The electron affinity, band gap and ionisation energy of 9 films that contain nitrogen follow. They were calculated with GPAW, using PBEsol.

| crystal | crystal structure | film | electron affinity (eV) | band gap (eV) | ionisation energy (eV) |
|---|---|---|---|---|---|
| Sc2Al3B5N10(11-20) | – | 7 Å, Sc at the surface | 1.330 | 1.77 | 3.10 |
| AlBN2(100) | Pmn2_1 | 7.1 Å | 2.374 | 2.94 | 5.32 |
| Al2B3SbN6(11-20) | – | 8 Å, Sb at the surface | 2.689 | 2.50 | 5.19 |
| YSc2InN4(100) | I4/mmm | 7.0 Å | 2.806 | 0.97 | 3.78 |
| Sc3In2N5(100) | C2/m | 14.0 Å | 3.590 | 0.25 | 3.84 |
| Ta3N5(001) | Cmcm | 15.4 Å | 3.606 | 1.17 | 4.77 |
| Al2PN(11-20) | R3m | 10.3 Å | 4.162 | 0.74 | 4.90 |
| InAlN2(100) | Pna2_1 | 14.3 Å | 4.349 | 1.02 | 5.37 |
| Al2CuSiN4(11-20) | P-6m2 | 6.3 Å | 4.758 | 0.44 | 5.19 |

The band gap is largest for AlBN2(100), 2.94 eV, and smallest for Sc3In2N5(100), 0.25 eV. There is a negative tendency. Where the band gap is larger, the electron affinity is mostly smaller. An exception: InAlN2(100) has a larger band gap than Sc3In2N5(100) (1.02 eV against 0.25 eV). Its electron affinity is larger all the same (4.349 eV against 3.590 eV). The tendency also fails for Ta3N5(001) compared with YSc2InN4(100). Ta3N5(001) has the larger band gap (1.17 eV against 0.97 eV). Its electron affinity is nevertheless larger (3.606 eV against 2.806 eV). For the 3 crystals that contain boron, the band gap averages 2.40 eV. The remaining crystals average 0.77 eV.